Calculated band gaps for crystals that contain lanthanum

For 15 crystals that contain lanthanum, the table reports the band gaps, computed at the HSE03 level in VASP. Before the present calculations, each structure was relaxed with PBE. Unlike the other columns, the mean atomic mass is obtained from the formula alone.

| crystal | mean atomic mass (u) | band gap (eV) |
|---|---|---|
| LaLuO3 (P3m1) | 72.4 | 5.447 |
| LaYO3 (P3m1) | 55.2 | 5.272 |
| La2ScAlO6 (R3) | 44.6 | 5.185 |
| La2O3 (P-3m1) | 65.2 | 5.101 |
| LaAlO3 (cubic perovskite) | 42.8 | 4.558 |
| La2LuAlO6 (P4/mmm) | 57.6 | 3.413 |
| La2HfPbO6 (R-3) | 76.0 | 3.393 |
| LaAlO3 (P3m1) | 42.8 | 3.205 |
| La2CdS4 (I-42d) | 74.1 | 2.507 |
| LaAgSO (I-4m2) | 73.7 | 1.138 |
| CaLa4HgSe8 (I-4) | 102.0 | 1.004 |
| LaSb (rock salt) | 130.3 | 0.000 |
| LaBi (rock salt) | 173.9 | 0.000 |
| La4As3N (Pm-3m) | 99.3 | 0.000 |
| LaFeSe3 (cubic perovskite) | 86.3 | 0.000 |

Although their mean atomic mass is almost equal, 72.4 u for LaLuO3 and 73.7 u for LaAgSO, the band gap differs markedly: 5.447 eV against 1.138 eV. A higher mean atomic mass goes, for most of the crystals, with a smaller band gap. The tendency does not hold for LaLuO3 and LaAlO3 (P3m1). Although the mean atomic mass of LaLuO3 is higher (72.4 u compared with 42.8 u), its band gap, 5.447 eV, is larger than that of LaAlO3 (P3m1), 3.205 eV. For the 9 crystals that contain oxygen, the band gap averages 4.079 eV. The other crystals average 0.585 eV.